## Comparison of surface energy, ionisation energy, electron affinity and minimum direct gap across films that contain oxygen

For 7 films that contain oxygen, the surface energy, ionisation energy, electron affinity and minimum direct gap were calculated with PBEsol, using the unnamed plane-wave code, and the results are collected in the following table.

```json
[
  {"crystal": "LaTaSi2O8(100)", "crystal structure": "I-4m2", "film": "10.3 Å", "surface energy (J/m²)": 0.5, "ionisation energy (eV)": 6.978, "electron affinity (eV)": 3.90, "minimum direct gap (eV)": 3.144},
  {"crystal": "TiGeO4(010)", "crystal structure": "Cmmm", "film": "6.4 Å", "surface energy (J/m²)": 0.7, "ionisation energy (eV)": 7.878, "electron affinity (eV)": 6.06, "minimum direct gap (eV)": 1.821},
  {"crystal": "In2Ge2O7(110)", "crystal structure": "C2/m", "film": "10.5 Å", "surface energy (J/m²)": 0.9, "ionisation energy (eV)": 7.431, "electron affinity (eV)": 5.74, "minimum direct gap (eV)": 1.879},
  {"crystal": "Cd2H2BrClO2(11-20)", "crystal structure": "P3m1", "film": "3.7 Å", "surface energy (J/m²)": 0.3, "ionisation energy (eV)": 7.394, "electron affinity (eV)": 4.04, "minimum direct gap (eV)": 3.357},
  {"crystal": "HfO2(001)", "crystal structure": "Pbca", "film": "15.2 Å", "surface energy (J/m²)": 1.7, "ionisation energy (eV)": 7.284, "electron affinity (eV)": 3.62, "minimum direct gap (eV)": 3.668},
  {"crystal": "Li2O(001)", "crystal structure": "Pnma", "film": "8.7 Å", "surface energy (J/m²)": 0.7, "ionisation energy (eV)": 3.751, "electron affinity (eV)": 1.09, "minimum direct gap (eV)": 2.660},
  {"crystal": "ZnO(110)", "crystal structure": "P4_2/mnm", "film": "17.6 Å", "surface energy (J/m²)": 1.0, "ionisation energy (eV)": 5.969, "electron affinity (eV)": 5.09, "minimum direct gap (eV)": 0.883}
]
```

At one end of the range lies TiGeO4(010), whose electron affinity of 6.06 eV is the largest in the table. At the other end lies Li2O(001), with 1.09 eV. On the whole, a higher ionisation energy is accompanied by a larger electron affinity, though some exceptions occur. An exception to this is found in HfO2(001) and ZnO(110). The ionisation energy of HfO2(001) is higher (7.284 eV against 5.969 eV), yet its electron affinity is smaller, at 3.62 eV compared with 5.09 eV.